For 21 crystals that contain mercury I calculated mean nearest-neighbour distance and formation energy with LDA. The runs were done in the unnamed plane-wave code, and the results are in the table. The average atomic mass column is taken from the chemical formula, not computed.

<table>
<tr><th>crystal</th><th>structure</th><th>mean nearest-neighbour distance (Å)</th><th>mean atomic mass (u)</th><th>formation energy (eV/atom)</th></tr>
<tr><td>Na2MgHg</td><td>P6_3/mmc</td><td>2.9638</td><td>67.72</td><td>−0.16</td></tr>
<tr><td>HgTe</td><td>zinc blende</td><td>2.7866</td><td>164.09</td><td>−0.14</td></tr>
<tr><td>HgTe</td><td>P6_3/mmc</td><td>2.7823</td><td>164.09</td><td>0.01</td></tr>
<tr><td>ZnHg</td><td>P4/mmm</td><td>2.7646</td><td>132.99</td><td>0.09</td></tr>
<tr><td>Mg3Hg5Te6Se2</td><td>R3m</td><td>2.7189</td><td>124.96</td><td>−0.43</td></tr>
<tr><td>ZnHgPd6</td><td>P-6m2</td><td>2.7132</td><td>113.06</td><td>−0.21</td></tr>
<tr><td>Mg2ZnCd2HgTe6</td><td>C2</td><td>2.6982</td><td>108.75</td><td>−0.48</td></tr>
<tr><td>Zn2CdHg2Te5</td><td>Cm</td><td>2.6702</td><td>128.23</td><td>−0.28</td></tr>
<tr><td>Ga2HgAs2</td><td>Cmmm</td><td>2.6464</td><td>97.98</td><td>0.06</td></tr>
<tr><td>Hg3TeS2</td><td>I4/mmm</td><td>2.6454</td><td>132.25</td><td>−0.10</td></tr>
<tr><td>Hg2AsI</td><td>R3m</td><td>2.6395</td><td>150.75</td><td>−0.17</td></tr>
<tr><td>Cd3Hg2Te3S2</td><td>Cm</td><td>2.6132</td><td>118.53</td><td>−0.34</td></tr>
<tr><td>MgCd2Hg2Te3S2</td><td>Cm</td><td>2.5959</td><td>109.72</td><td>−0.48</td></tr>
<tr><td>Mg2CdHg2Te3S2</td><td>Cm</td><td>2.5862</td><td>100.91</td><td>−0.57</td></tr>
<tr><td>Hg8Te2Se3S3</td><td>P3m1</td><td>2.5850</td><td>137.06</td><td>−0.18</td></tr>
<tr><td>Mg3Hg2Te3S2</td><td>Cm</td><td>2.5741</td><td>92.10</td><td>−0.69</td></tr>
<tr><td>Cd2HgSeS2</td><td>Cm</td><td>2.5128</td><td>94.75</td><td>−0.50</td></tr>
<tr><td>Hg4ICl7</td><td>Pm</td><td>2.5089</td><td>98.12</td><td>−0.68</td></tr>
<tr><td>HgPt2Se3</td><td>P-3m1</td><td>2.5051</td><td>137.94</td><td>−0.38</td></tr>
<tr><td>Mg2HgSeS2</td><td>Cm</td><td>2.4525</td><td>65.38</td><td>−1.02</td></tr>
<tr><td>Zn2HgSeS2</td><td>Cm</td><td>2.3445</td><td>79.07</td><td>−0.62</td></tr>
</table>

In most cases, the crystal with the higher formation energy also has the larger mean nearest-neighbour distance. Hg8Te2Se3S3 goes against this: its formation energy is higher than that of Mg2ZnCd2HgTe6 (−0.18 eV/atom against −0.48 eV/atom), yet its mean nearest-neighbour distance is smaller (2.5850 Å against 2.6982 Å).